We consider 13 crystals that contain oxygen. Their volume per atom and density were calculated at the PBE+D3 level with SIESTA 5.4.2 and are listed in the table. The column for the mean atomic mass is derived from the formula rather than from the calculations.

```
crystal      structure  mean atomic mass (u)  volume per atom (Å³)  density (g/cm³)
SiO2          fluorite                  20.0                   8.1              4.1
GeO2          P4_2/mnm                  34.9                   9.9              5.9
ZnCdSiO4          Imma                  38.6                  11.0              5.8
CdSO4           Pmn2_1                  34.7                  12.5              4.6
In2O3             R-3c                  55.5                  13.3              6.9
Zn2CdO3             Cm                  48.5                  13.6              5.9
LuInO3        P6_3/mmc                  67.6                  14.2              7.9
GaInO2             R3m                  54.1                  15.4              5.8
In2Ag3BiO6        C2/m                  71.5                  16.4              7.2
CsNaH2O2            Pm                  31.7                  18.4              2.9
Ba4SrCdO6         Pmmm                  70.4                  19.1              6.1
Ba5CdO6           Pmmm                  74.6                  19.9              6.2
Cs5Rb6NaO12       Pmm2                  58.0                  23.7              4.1
```

The density and the mean atomic mass broadly rise together: a higher density usually goes with a higher mean atomic mass. An example that departs from the trend is GeO2. Its density of 5.9 g/cm³ lies above the 4.1 g/cm³ of Cs5Rb6NaO12, yet its mean atomic mass is lower: 34.9 u against 58.0 u. Although the atoms of Cs5Rb6NaO12 are heavier, it is the less dense of the two because they take up more room, with a volume per atom of 23.7 Å³ against 9.9 Å³ for GeO2. Density is the mean atomic mass divided by the volume per atom, so the larger volume accounts for the result. The highest density in the table belongs to LuInO3 (7.9 g/cm³), and the lowest to CsNaH2O2 (2.9 g/cm³).